The table below lists the density, effective hole mass and effective electron mass of 20 crystals that contain chlorine, calculated with r2SCAN in VASP. Note on the columns: the mean atomic mass is obtained from the formula, not from the calculations.

```
crystal       structure  mean atomic mass (u)  density (g/cm³)  hole mass (mₑ)  electron mass (mₑ)
Cs2NaSbCl6        Fm-3m                    62              3.3           2.211               0.598
LiCuCl2            R-3m                    35              3.6           1.999               0.409
Pb2SbCl            P3m1                   143              6.5           0.988               0.355
Cs2InAgCl2F4     I4/mmm                    64              4.6           1.243               0.451
Cd2Ge2N3Cl3          R3                    52              5.1           0.962               0.208
Rb2AgSbCl6        Fm-3m                    61              3.4           0.387               0.363
CsSnBrCl2        P4/mmm                    80              3.7           0.084               0.130
AgHgSCl            Pmma                    94              6.1           1.528               0.363
K2ScAuCl6         Fm-3m                    53              3.2           0.832               0.511
Cs2LiInCl6         R-3m                    60              3.5           1.718               0.833
CsRbAl2Cl6        F-43m                    49              2.8           0.987               0.415
Cs3Mg3Br7Cl2       C2/m                    73              3.8           1.338               0.394
SnPbSb2Cl2O4       Amm2                    70              6.3           1.201               0.377
Cd4Bi6ICl            C2                   155              7.2           0.275               0.256
CsCdBrCl2        P4/mmm                    79              4.3           0.565               0.242
Cs3Mg3Br5Cl4        P-1                    68              3.7           1.367               0.406
Cs2TeICl5          I4mm                    78              3.6           1.571               0.603
Cs3Mg3BrCl8          Cm                    56              3.3           1.653               0.420
CsSnIBrCl          Pmmm                    99              4.0           0.062               0.089
Ag2ClF           P4/mmm                    68              6.2           0.640               0.345
```

The density is highest for Cd4Bi6ICl and lowest for CsRbAl2Cl6, at 7.2 g/cm³ and 2.8 g/cm³ respectively. A higher density mostly goes with a higher mean atomic mass in this table. The trend does not hold for every pair. Cd2Ge2N3Cl3 has the higher density (5.1 g/cm³ against 3.6 g/cm³), yet its mean atomic mass is lower than that of Cs2TeICl5 (52 u against 78 u). The volume per atom of Cs2TeICl5 is 35.561 Å³, that of Cd2Ge2N3Cl3 is 16.743 Å³. This difference outweighs the heavier atoms of Cs2TeICl5, and so Cs2TeICl5 is less dense than Cd2Ge2N3Cl3. Of the crystals in the table, 11 contain caesium. Their mean density is 3.7 g/cm³, against 5.3 g/cm³ for the others.